Results for ionisation energy, electron affinity and minimum direct gap of films that contain zinc

Calculated values of the ionisation energy, electron affinity and minimum direct gap are given below for 20 films that contain zinc. They were obtained with HSE06@PBE, using GPAW 26.7.0. Prior to these calculations, the structures had been relaxed with PBEsol.

```
crystal              crystal structure                     film  ionisation energy (eV)  electron affinity (eV)  minimum direct gap (eV)
Zn2GeO4(110)                     I-42d                   12.6 Å                    8.99                     5.2                     3.92
Zn5Cd3Hg2O10(11-20)                  –   8 Å, Hg at the surface                    7.32                     5.0                     2.31
ZnSiN2(11-20)                      R3m                    4.6 Å                    6.56                     4.2                     2.70
ZnCdTeSe(110)                        –   9 Å, Se at the surface                    5.91                     3.9                     1.99
ZnSiCS(11-20)                        –    8 Å, S at the surface                    5.37                     3.7                     1.85
LiZn2AgP2(110)                       –   8 Å, Ag at the surface                    4.91                     3.7                     1.18
ZnHgS2(11-20)                      R3m                    4.0 Å                    6.57                     3.7                     2.88
ZnSe(110)                  zinc blende                   11.9 Å                    6.34                     3.6                     2.74
Zn2CdTe3(100)                    I-4m2                    6.6 Å                    5.61                     3.4                     2.39
MgZn2HgS4(11-20)                  P3m1                    3.9 Å                    6.90                     3.4                     3.48
ZnCdSe2(11-20)                     R3m                    4.1 Å                    6.40                     3.4                     3.00
Zn2PI(11-20)                       R3m                    6.0 Å                    6.16                     3.3                     2.92
Zn3HgS4(11-20)                    P3m1                    3.9 Å                    6.94                     3.3                     3.61
Zn2TeS(11-20)                      R3m                    8.1 Å                    6.00                     3.3                     2.75
Zn2TeSe(11-20)                    P3m1                    6.2 Å                    6.15                     3.2                     2.99
MgZnTe2(11-20)                     R3m                    8.8 Å                    6.00                     3.1                     2.90
Zn2HgTe3(11-20)                   P3m1                    4.4 Å                    5.70                     3.0                     2.66
SrZnCdAs2(11-20)                  P3m1                    4.3 Å                    4.70                     3.0                     1.67
ZnS(11-20)                      P6_3mc                    3.8 Å                    7.04                     2.8                     4.19
Mg5ZnO6(100)                         –  13 Å, Mg at the surface                    6.47                     1.6                     5.10
```

The ionisation energy tends to be higher where the minimum direct gap is larger. An exception is provided by Zn2TeSe(11-20) and Zn5Cd3Hg2O10(11-20). The minimum direct gap is larger for Zn2TeSe(11-20), at 2.99 eV compared with 2.31 eV, yet the ionisation energy of Zn2TeSe(11-20) is lower, at 6.15 eV compared with 7.32 eV. Among the crystals listed, Zn2GeO4(110) has the highest ionisation energy, at 8.99 eV, whereas the lowest ionisation energy, 4.70 eV, belongs to SrZnCdAs2(11-20).